The table lists the maximum zone-centre phonon frequency without LO shift, Poisson's ratio and longitudinal speed of sound of 19 crystals of space group C2/m, as calculated with PET-OMat-S in UPET.

```json
[
  {"crystal": "ZrW3N4", "max. phonon at Γ, no LO shift (cm⁻¹)": 605.60, "Poisson's ratio": 0.370, "longitudinal speed of sound (km/s)": 5.5},
  {"crystal": "Al5Co2Pt3", "max. phonon at Γ, no LO shift (cm⁻¹)": 339.53, "Poisson's ratio": 0.347, "longitudinal speed of sound (km/s)": 4.9},
  {"crystal": "Co4RuSi10", "max. phonon at Γ, no LO shift (cm⁻¹)": 416.04, "Poisson's ratio": 0.328, "longitudinal speed of sound (km/s)": 6.8},
  {"crystal": "Nb4CrN5", "max. phonon at Γ, no LO shift (cm⁻¹)": 580.94, "Poisson's ratio": 0.328, "longitudinal speed of sound (km/s)": 7.0},
  {"crystal": "HfNb3O8", "max. phonon at Γ, no LO shift (cm⁻¹)": 666.26, "Poisson's ratio": 0.326, "longitudinal speed of sound (km/s)": 7.0},
  {"crystal": "CoCu2", "max. phonon at Γ, no LO shift (cm⁻¹)": 272.79, "Poisson's ratio": 0.325, "longitudinal speed of sound (km/s)": 5.2},
  {"crystal": "VGaO4", "max. phonon at Γ, no LO shift (cm⁻¹)": 918.50, "Poisson's ratio": 0.323, "longitudinal speed of sound (km/s)": 6.7},
  {"crystal": "Hf5SnN6", "max. phonon at Γ, no LO shift (cm⁻¹)": 510.79, "Poisson's ratio": 0.313, "longitudinal speed of sound (km/s)": 5.2},
  {"crystal": "Fe3Ni5Pt2", "max. phonon at Γ, no LO shift (cm⁻¹)": 279.27, "Poisson's ratio": 0.313, "longitudinal speed of sound (km/s)": 5.8},
  {"crystal": "Pb6Te3Se2S", "max. phonon at Γ, no LO shift (cm⁻¹)": 139.85, "Poisson's ratio": 0.301, "longitudinal speed of sound (km/s)": 3.0},
  {"crystal": "CrW7", "max. phonon at Γ, no LO shift (cm⁻¹)": 247.99, "Poisson's ratio": 0.295, "longitudinal speed of sound (km/s)": 5.1},
  {"crystal": "Co7Rh", "max. phonon at Γ, no LO shift (cm⁻¹)": 256.45, "Poisson's ratio": 0.273, "longitudinal speed of sound (km/s)": 5.5},
  {"crystal": "RbKLa2Te4", "max. phonon at Γ, no LO shift (cm⁻¹)": 138.11, "Poisson's ratio": 0.262, "longitudinal speed of sound (km/s)": 3.0},
  {"crystal": "AlIn4N5", "max. phonon at Γ, no LO shift (cm⁻¹)": 563.66, "Poisson's ratio": 0.261, "longitudinal speed of sound (km/s)": 6.2},
  {"crystal": "Sc4Ga3N7", "max. phonon at Γ, no LO shift (cm⁻¹)": 664.80, "Poisson's ratio": 0.247, "longitudinal speed of sound (km/s)": 8.0},
  {"crystal": "Hf2SiN3", "max. phonon at Γ, no LO shift (cm⁻¹)": 665.20, "Poisson's ratio": 0.244, "longitudinal speed of sound (km/s)": 6.2},
  {"crystal": "Co2PtIr", "max. phonon at Γ, no LO shift (cm⁻¹)": 237.19, "Poisson's ratio": 0.239, "longitudinal speed of sound (km/s)": 4.6},
  {"crystal": "TiTaV2C4", "max. phonon at Γ, no LO shift (cm⁻¹)": 706.54, "Poisson's ratio": 0.238, "longitudinal speed of sound (km/s)": 8.0},
  {"crystal": "FeCo2S4", "max. phonon at Γ, no LO shift (cm⁻¹)": 375.91, "Poisson's ratio": 0.219, "longitudinal speed of sound (km/s)": 5.5}
]
```

In general, the maximum zone-centre phonon frequency without LO shift is higher where the longitudinal speed of sound is higher. One exception is given by Co4RuSi10 and ZrW3N4, with values of longitudinal speed of sound of 6.8 km/s and 5.5 km/s and values of maximum zone-centre phonon frequency without LO shift of 416.04 cm⁻¹ and 605.60 cm⁻¹. Here the crystal with the higher longitudinal speed of sound, Co4RuSi10, has the lower maximum zone-centre phonon frequency without LO shift. The highest maximum zone-centre phonon frequency without LO shift in the table is found for VGaO4 (918.50 cm⁻¹), the lowest for RbKLa2Te4 (138.11 cm⁻¹). Although the longitudinal speed of sound is almost equal for Co4RuSi10 (6.8 km/s) and VGaO4 (6.7 km/s), the maximum zone-centre phonon frequency without LO shift differs clearly, at 416.04 cm⁻¹ against 918.50 cm⁻¹. Averaged over the 6 crystals that contain nitrogen, the maximum zone-centre phonon frequency without LO shift is 598.50 cm⁻¹. The remaining crystals average 384.19 cm⁻¹.